# Computed values of density, effective electron mass and band gap across crystals that contain magnesium

The table below lists the density, effective electron mass and band gap of 13 crystals that contain magnesium, calculated with PBEsol in VASP.

```json
[
  {"crystal": "MgCdWGeO6", "structure": "R3", "density (g/cm³)": 6.593, "electron mass (mₑ)": 1.11, "band gap (eV)": 1.58},
  {"crystal": "KMg2BO3F2", "structure": "R32", "density (g/cm³)": 2.069, "electron mass (mₑ)": 0.59, "band gap (eV)": 4.41},
  {"crystal": "Rb2MgZnF6", "structure": "P4/mmm", "density (g/cm³)": 4.566, "electron mass (mₑ)": 0.52, "band gap (eV)": 4.43},
  {"crystal": "Mg2SnH2O5", "structure": "Imm2", "density (g/cm³)": 2.986, "electron mass (mₑ)": 0.45, "band gap (eV)": 2.27},
  {"crystal": "CaMgSi2O6", "structure": "C2/c", "density (g/cm³)": 3.266, "electron mass (mₑ)": 0.43, "band gap (eV)": 5.04},
  {"crystal": "Mg4CdO5", "structure": "Cm", "density (g/cm³)": 3.796, "electron mass (mₑ)": 0.31, "band gap (eV)": 1.87},
  {"crystal": "Mg7Se3S4", "structure": "R3m", "density (g/cm³)": 2.643, "electron mass (mₑ)": 0.23, "band gap (eV)": 2.62},
  {"crystal": "Mg3Zn2CdS6", "structure": "C2", "density (g/cm³)": 3.239, "electron mass (mₑ)": 0.21, "band gap (eV)": 2.35},
  {"crystal": "MgPb2Se2S", "structure": "Immm", "density (g/cm³)": 6.937, "electron mass (mₑ)": 0.20, "band gap (eV)": 0.57},
  {"crystal": "MgZn5O6", "structure": "R3", "density (g/cm³)": 5.219, "electron mass (mₑ)": 0.18, "band gap (eV)": 1.09},
  {"crystal": "Mg5Zn3Cd2Te10", "structure": "Pm", "density (g/cm³)": 4.736, "electron mass (mₑ)": 0.12, "band gap (eV)": 1.30},
  {"crystal": "Mg2HgTe2Se", "structure": "I-4m2", "density (g/cm³)": 5.179, "electron mass (mₑ)": 0.09, "band gap (eV)": 0.74},
  {"crystal": "SrMg2Bi2", "structure": "P-3m1", "density (g/cm³)": 5.871, "electron mass (mₑ)": 0.04, "band gap (eV)": 0.51}
]
```

No crystal in the table exceeds the density of MgPb2Se2S, which is 6.937 g/cm³, and none falls below that of KMg2BO3F2, which is 2.069 g/cm³. In general, the band gap is smaller where the density is higher, with some exceptions. One departure from the trend concerns Rb2MgZnF6 and Mg2SnH2O5. With a density of 4.566 g/cm³, Rb2MgZnF6 lies above Mg2SnH2O5 at 2.986 g/cm³, but its band gap, 4.43 eV, is larger than that of Mg2SnH2O5, 2.27 eV.